Volume per atom and density in crystals that contain magnesium

Listed below are 12 crystals that contain magnesium with their volume per atom and density, as computed with PBE in VASP. The mean atomic mass is not a result of the calculations. It follows from the chemical formula.

```json
[
  {"crystal": "MgTe5 (P-62m)", "volume per atom (Å³)": 30.58, "density (g/cm³)": 5.99, "mean atomic mass (u)": 110.38},
  {"crystal": "Mg7Te (F-43m)", "volume per atom (Å³)": 30.19, "density (g/cm³)": 2.05, "mean atomic mass (u)": 37.22},
  {"crystal": "EuMg2Sb2 (P-3m1)", "volume per atom (Å³)": 29.60, "density (g/cm³)": 4.98, "mean atomic mass (u)": 88.82},
  {"crystal": "Mg5Te3 (P-3m1)", "volume per atom (Å³)": 28.01, "density (g/cm³)": 3.74, "mean atomic mass (u)": 63.04},
  {"crystal": "Mg2Cl (Immm)", "volume per atom (Å³)": 24.29, "density (g/cm³)": 1.92, "mean atomic mass (u)": 28.02},
  {"crystal": "Mg7Se (P4mm)", "volume per atom (Å³)": 23.51, "density (g/cm³)": 2.20, "mean atomic mass (u)": 31.14},
  {"crystal": "MgCd5Se6 (P-3m1)", "volume per atom (Å³)": 23.26, "density (g/cm³)": 6.31, "mean atomic mass (u)": 88.35},
  {"crystal": "Mg2Si3N (P6_3/mmc)", "volume per atom (Å³)": 15.02, "density (g/cm³)": 2.71, "mean atomic mass (u)": 24.48},
  {"crystal": "Mg2H3 (Cmmm)", "volume per atom (Å³)": 14.80, "density (g/cm³)": 1.16, "mean atomic mass (u)": 10.33},
  {"crystal": "MgB2 (fluorite)", "volume per atom (Å³)": 12.35, "density (g/cm³)": 2.06, "mean atomic mass (u)": 15.31},
  {"crystal": "MgIr2H2 (I4/mmm)", "volume per atom (Å³)": 12.25, "density (g/cm³)": 11.14, "mean atomic mass (u)": 82.15},
  {"crystal": "MgH2 (Cmce)", "volume per atom (Å³)": 9.04, "density (g/cm³)": 1.61, "mean atomic mass (u)": 8.77}
]
```

The volume per atom ranges from 9.04 Å³ for MgH2 to 30.58 Å³ for MgTe5. Where the mean atomic mass is higher, the volume per atom is mostly larger too. Contrary to this tendency, the volume per atom of MgIr2H2 (12.25 Å³) is smaller than that of Mg2Cl (24.29 Å³), even though the mean atomic mass of MgIr2H2 (82.15 u) is higher than that of Mg2Cl (28.02 u). The tendency is also not followed by MgCd5Se6 relative to Mg7Te: with a higher mean atomic mass (88.35 u as opposed to 37.22 u), MgCd5Se6 has a smaller volume per atom (23.26 Å³ as opposed to 30.19 Å³).